Log entry: minimum direct gaps of crystals of space group Pmm2 that contain oxygen

The numbers in this table are calculated, not measured: minimum direct gaps for 6 crystals of space group Pmm2 that contain oxygen, from r2SCAN runs in VASP. Before these calculations, all structures had been relaxed with PBEsol. The mean atomic mass doesn't depend on the calculations at all. It follows from the formula.

| crystal | minimum direct gap (eV) | mean atomic mass (u) |
|---|---|---|
| CaHf2PbO6 | 4.131 | 70 |
| ZrHf3O8 | 5.093 | 63 |
| Sr2LaTaO6 | 3.153 | 59 |
| BaTi2PbO6 | 2.545 | 54 |
| SrTi2PbO6 | 2.602 | 49 |
| CaTi2PbO6 | 3.024 | 44 |

The minimum direct gap of ZrHf3O8 is largest in the table at 5.093 eV, while that of BaTi2PbO6 is smallest at 2.545 eV. On the whole, crystals with a larger minimum direct gap also have a higher mean atomic mass, though not every pair follows this.

Compare CaTi2PbO6 with BaTi2PbO6: minimum direct gap is 3.024 eV and 2.545 eV, mean atomic mass is 44 u and 54 u. So CaTi2PbO6 has the larger minimum direct gap but the lower mean atomic mass. The minimum direct gap drops steadily down the group: CaTi2PbO6 3.024 eV, SrTi2PbO6 2.602 eV, BaTi2PbO6 2.545 eV.